Results for films with (100) faces that contain oxygen: maximum atomic spin moment and electron affinity

We calculated the maximum atomic spin moment and electron affinity of 9 films with (100) faces that contain oxygen with PBE. The runs were done in VASP 6.6.1. The table below collects the results.

| crystal | crystal structure | film | max. spin moment of an atom (μB) | electron affinity (eV) |
|---|---|---|---|---|
| MgCu2O3(100) | Pmmn | 8.1 Å | 0.06 | 4.470 |
| Sr2NiWO6(100) | I4/m | 5.6 Å | 1.46 | 3.572 |
| Sr2NiMoO6(100) | I4/m | 11.1 Å | 1.51 | 4.796 |
| PrClO(100) | P4/nmm | 4.0 Å | 1.90 | 4.323 |
| CoCu2O3(100) | Pmmn | 3.8 Å | 2.02 | 5.692 |
| YCrO3(100) | Pnma | 11.2 Å | 2.74 | 3.486 |
| BaFe2P2O8(100) | P-1 | 8.1 Å | 3.57 | 4.196 |
| NbMnO4(100) | I-4m2 | 3.9 Å | 3.58 | 5.531 |
| LiMnAsO4(100) | I-4 | 10.0 Å | 4.42 | 4.460 |

Among these crystals, the maximum atomic spin moment is largest for LiMnAsO4(100) (4.42 μB). It is smallest for MgCu2O3(100) (0.06 μB). In this set, the maximum atomic spin moment does not follow the electron affinity in any clear way. Consider MgCu2O3(100) and LiMnAsO4(100). Their electron affinities are close (4.470 eV and 4.460 eV). Their maximum atomic spin moments are clearly different (0.06 μB and 4.42 μB).